### Computed distance to the site's neighbours and change in volume per atom of point defects in crystals that contain antimony

Here 11 point defects in crystals that contain antimony appear with their distance to the site's neighbours and change in volume per atom, each computed with PET-OMAD-S using UPET 0.3.1.

| crystal | crystal structure | defect | mean distance to neighbours (Å) | change in volume (%) |
|---|---|---|---|---|
| Al5GaSb6 | Pm | Sn-doped, cell of 24 atoms | 2.8118 | 1.544 |
| Bi2Sb4Te7Se2 | Cm | 7.14% I | 3.2026 | 1.210 |
| Ga2In3Sb4As | R3m | 11.1% Pb | 2.8812 | 0.873 |
| Al4SbAs2P | P-42m | Se-doped, cell of 32 atoms | 2.5802 | 0.744 |
| Al2Ga2Sb3As | R3m | 8.33% Sn | 2.6006 | 0.243 |
| Ag3Sb | Pmm2 | 4.17% Zn, −0.5% biaxial strain in the (001) plane | 3.0070 | 0.176 |
| Ga6Sb2As3P | Cm | 8.33% S | 2.6891 | -0.116 |
| Al4In4Sb3As5 | Cm | 12.5% Si | 2.4775 | -0.428 |
| GaSb | zinc blende | 6.25% Se | 2.6059 | -0.813 |
| AlB4Sb5 | R3m | Se-doped, cell of 30 atoms | 2.1980 | -1.120 |
| Al4BSbAs4 | Cm | Be-doped, cell of 30 atoms | 2.3594 | -2.098 |

The distance to the site's neighbours peaks at 3.2026 Å for Bi2Sb4Te7Se2 with 7.14% I and bottoms out at 2.1980 Å for Se-doped AlB4Sb5. The table shows a tendency for the change in volume per atom to increase with the distance to the site's neighbours. Ga6Sb2As3P with 8.33% S and Se-doped Al4SbAs2P go against this tendency: Ga6Sb2As3P with 8.33% S has the larger distance to the site's neighbours (2.6891 Å against 2.5802 Å), yet its change in volume per atom is smaller (-0.116 % against 0.744 %). Likewise, Ag3Sb with 4.17% Zn shows a larger distance to the site's neighbours than Sn-doped Al5GaSb6 (3.0070 Å versus 2.8118 Å) and still has a change in volume per atom (0.176 %) that is smaller than that of Sn-doped Al5GaSb6 (1.544 %). The distance to the site's neighbours barely separates Se-doped Al4SbAs2P (2.5802 Å) from GaSb with 6.25% Se (2.6059 Å), while the change in volume per atom does: 0.744 % against -0.813 %. Crystals that contain aluminium (6 of them) reach a mean distance to the site's neighbours of 2.5046 Å, against 2.8772 Å for the rest.